Calculated density and volume per atom of crystals that contain zinc

I calculated the density and volume per atom of 8 crystals that contain zinc with PBE, using VASP, and the values are collected below. The mean atomic mass is not a calculated result but follows from the formula.

```
crystal           density (g/cm³)  volume per atom (Å³)  mean atomic mass (u)
ZnInCdAgSe4 (P1)              5.3                 27.84                    90
Zn5BiO (P4)                   7.0                 18.79                    79
Zn4SeO3 (P-43m)               5.5                 14.63                    49
YZn (rock salt)               4.9                 26.01                    77
KZnF3 (R-3m)                  2.0                 26.43                    32
Rb3Zn2 (Pm-3m)                1.9                 66.50                    77
Zn2Se (P6/mmm)                5.9                 19.58                    70
ZnSbO (P4/mmm)                5.6                 20.02                    68
```

- As a tendency, the crystals whose volume per atom is larger have a lower density.
- Zn2Se and Zn4SeO3 go against this. Zn2Se has the larger volume per atom of the two (19.58 Å³ against 14.63 Å³), but its density of 5.9 g/cm³ is higher than the 5.5 g/cm³ of Zn4SeO3.
- I find Zn2Se denser than Zn4SeO3, although its volume per atom is larger. The explanation is the mean atomic mass, which is 70 u for Zn2Se and 49 u for Zn4SeO3.
- For YZn the volume per atom is 26.01 Å³ and the density 4.9 g/cm³. For KZnF3 the volume per atom is similar at 26.43 Å³, but the density is clearly different at 2.0 g/cm³.
- At the top of the range in volume per atom is Rb3Zn2 with 66.50 Å³, at the bottom Zn4SeO3 with 14.63 Å³.